# Calculated volume per atom, band gap and density of crystals of space group P-4m2

This report covers 10 crystals of space group P-4m2. Their volume per atom, band gap and density were obtained from RPBE calculations carried out in VASP 6.6.1 and are given in the following table. The mean atomic mass listed in the table is not a result of the calculations but follows directly from the chemical formula.

```
crystal    mean atomic mass (u)  volume per atom (Å³)  band gap (eV)  density (g/cm³)
In2AsP                     83.9                28.901          0.000              4.8
GaInAs2                    83.6                27.484          0.000              5.1
AlInAs2                    72.9                27.056          0.434              4.5
CdCuS2                     60.0                22.545          0.000              4.4
Al2PN                      24.7                15.323          0.000              2.7
ScZnAlC2                   32.3                13.935          0.608              3.8
Fe2Co3Pd3                  76.0                13.336          0.000              9.5
YTaO4                      55.6                12.006          2.418              7.7
B2PN                       16.7                 8.918          0.523              3.1
SiC3                       16.0                 8.195          1.383              3.2
```

The highest density in the table belongs to Fe2Co3Pd3 (9.5 g/cm³), the lowest to Al2PN (2.7 g/cm³). The table shows a tendency for mean atomic mass and density to increase together, though not without exceptions. This does not hold for In2AsP and Fe2Co3Pd3. The mean atomic mass is 83.9 u for In2AsP and 76.0 u for Fe2Co3Pd3, while the density is 4.8 g/cm³ and 9.5 g/cm³, so the density of In2AsP is lower. Although the atoms of In2AsP are heavier, it is the less dense of the two because they take up more room, with a volume per atom of 28.901 Å³ against 13.336 Å³ for Fe2Co3Pd3. Averaged over the 3 crystals that contain phosphorus, the density is 3.5 g/cm³. For the remaining crystals the mean is 5.5 g/cm³. Volumes obtained with RPBE are usually slightly larger than measured ones, so the densities are slightly too low.